# Aluminium vacancies compared by outward shift of the neighbours and maximum shift of a host atom

Here are 12 aluminium vacancies, with their outward shift of the neighbours and maximum shift of a host atom as calculated with MACE-MPA-0 using MACE.

| crystal | crystal structure | defect | mean outward shift of neighbours (Å) | max. shift of a host atom (Å) |
|---|---|---|---|---|
| Al5GaAs6 | Pmm2 | Al vacancy (site 1 of 3), cell of 23 atoms | 0.22 | 0.80 |
| Y2ScAlO6 | R-3 | Al vacancy, cell of 39 atoms | 0.20 | 0.63 |
| Al2Cu | Cmcm | Al vacancy (next to 6 Al and 6 Cu), cell of 35 atoms | −0.07 | 0.62 |
| Al3As2P | Imm2 | Al vacancy (next to 2 As and 2 P), cell of 29 atoms | −0.24 | 0.48 |
| CdAl2O4 | spinel | Al vacancy, cell of 27 atoms | 0.28 | 0.38 |
| AlInAs2 | Ima2 | Al vacancy (site 2 of 2), cell of 31 atoms | −0.22 | 0.36 |
| Al4Sb2AsP | R3m | Al vacancy (next to 1 P and 3 Sb), cell of 31 atoms | −0.28 | 0.36 |
| Ba5Al5Pb | P-6m2 | Al vacancy (4-fold site), cell of 32 atoms | −0.03 | 0.35 |
| Sr5Al9 | R-3m | Al vacancy (3-fold site), cell of 27 atoms | −0.08 | 0.21 |
| YAl8Fe4 | I4/mmm | Al vacancy (14-fold site), cell of 25 atoms | −0.01 | 0.20 |
| MnAlFe2 | Immm | Al vacancy, +0.75% biaxial strain in the (100) plane, cell of 31 atoms | −0.17 | 0.19 |
| AlCu | R-3m | Al vacancy, cell of 31 atoms | −0.03 | 0.07 |

Looking at maximum shift of a host atom alone, the Al vacancy in Al5GaAs6 leads with 0.80 Å, and the Al vacancy in AlCu trails with 0.07 Å. Whatever connection there may be between outward shift of the neighbours and maximum shift of a host atom, it does not show up in these numbers.